## Calculated mean nearest-neighbour distance and density of states near the Fermi level across single layers

We computed mean nearest-neighbour distance and density of states near the Fermi level with PBE in VASP for 14 single layers, and the table gives the results.

```
crystal,mean nearest-neighbour distance (Å),DOS within 0.2 eV of the Fermi level (states/eV per atom)
Ge2Se3S,2.50,0.21
Al2TeSe2,2.62,0.21
NiPS3,2.13,0.21
TiSeS,2.46,0.24
Y3Se4,2.82,0.27
Ge4Te2SeS5,2.49,0.28
ScGa2SbTe4Se2,2.76,0.29
MgSiS3,2.37,0.33
HgSnSe2,2.84,0.39
In2GePbI2,3.04,0.51
TiMoSe2S2,2.47,0.55
HfMoTe2Se2,2.66,0.58
TaNbS4,2.48,0.76
CoCuTeSe,2.44,0.85
```

Sorting the table by density of states near the Fermi level does not bring the mean nearest-neighbour distance into any clear order.